# Tin vacancies compared by outward shift of the neighbours and maximum shift of a host atom

Listed below are 8 tin vacancies, each with its outward shift of the neighbours and maximum shift of a host atom, all calculated with r2SCAN+D3(BJ)-ATM as implemented in the unnamed plane-wave code.

| crystal | crystal structure | defect | mean outward shift of neighbours (Å) | max. shift of a host atom (Å) |
|---|---|---|---|---|
| Sn | diamond | Sn vacancy, cell of 31 atoms | −0.5 | 0.504 |
| InAg6Sn | Pmm2 | Sn vacancy, cell of 31 atoms | −0.1 | 0.137 |
| SiGeSn2O8 | P2 | Sn vacancy (site 1 of 2), cell of 47 atoms | 0.0 | 0.151 |
| GeSnO4 | Cmmm | Sn vacancy, cell of 23 atoms | 0.0 | 0.141 |
| CuSn | NiAs type | Sn vacancy, cell of 31 atoms | 0.0 | 0.086 |
| Ba2TiSnO6 | Fm-3m | Sn vacancy, cell of 39 atoms | 0.1 | 0.114 |
| ZnSn3O4 | P-1 | Sn vacancy (site 2 of 3), cell of 31 atoms | 0.2 | 0.501 |
| SnSiO4 | C222_1 | Sn vacancy, cell of 23 atoms | 0.2 | 0.769 |

- The Sn vacancy in SnSiO4 stands at the upper end of the range, with a maximum shift of a host atom of 0.769 Å, and the Sn vacancy in CuSn at the lower end, with 0.086 Å.
- No clear relation between the maximum shift of a host atom and the outward shift of the neighbours is evident in this table.
- With a maximum shift of a host atom of 0.504 Å, the Sn vacancy in Sn closely matches the Sn vacancy in ZnSn3O4 (0.501 Å), but the outward shift of the neighbours of the Sn vacancy in Sn, −0.5 Å, is clearly distinct from the 0.2 Å of the Sn vacancy in ZnSn3O4.